Ran 8 crystals that contain copper in GPAW 26.7.0 with PBE. The table lists the resulting maximum atomic spin moments. Structures were relaxed beforehand with a different method, PBEsol. Mean atomic mass here is a formula value, not an output of the runs.

```
crystal        structure  max. spin moment of an atom (μB)  mean atomic mass (u)
Ni3Cu         Cu3Au type                             0.472                 59.91
NiCu              P4/nmm                             0.388                 61.12
FeCu2Se2S           P3m1                             2.542                 62.16
Cr2CuSe4          spinel                             2.608                 69.06
FeCu5Se6            P3m1                             1.587                 70.62
Al2Co2CuIr         P-4m2                             1.659                 71.27
Y6FeCu3              P-6                             1.595                 77.99
TiCuPt      half-Heusler                             0.508                102.16
```

Checked mean atomic mass against maximum atomic spin moment. No clear relation in this set.